For 11 crystals of space group I-4, the table gives the elastic constant C11, elastic constant C33 and formation energy as calculated with MACE-MPA-0 using MACE.

| crystal | C11 (GPa) | C33 (GPa) | formation energy (eV/atom) |
|---|---|---|---|
| TiSiO4 | 46.6 | 48.23 | -3.048 |
| HfSi2SnO8 | 413.3 | 255.44 | -2.730 |
| Al4AsP3O16 | 46.2 | 59.19 | -2.667 |
| Sc2CuAgS4 | 64.1 | 73.55 | -1.119 |
| Zr2HfSnS8 | 141.8 | 149.07 | -1.083 |
| MgSi2GeN4 | 272.0 | 172.92 | -0.729 |
| AlGa4N5 | 263.2 | 225.71 | -0.712 |
| Be2SiSnP4 | 117.5 | 118.78 | -0.305 |
| Ga5Sb4As | 77.9 | 69.88 | -0.186 |
| Ga4InSb4P | 77.6 | 68.89 | -0.179 |
| MgZnSn2Sb4 | 51.2 | 56.78 | -0.089 |

- No clear link between the formation energy and the elastic constant C33 appears in these data.
- Crystals that contain oxygen, 3 in number, average -2.815 eV/atom in formation energy. The remaining ones average -0.550 eV/atom.
- MgZnSn2Sb4 has the highest formation energy in the table (-0.089 eV/atom). The lowest belongs to TiSiO4 (-3.048 eV/atom).

Some of these crystals exist only on paper, and calculations of this kind do not show which of them can be made.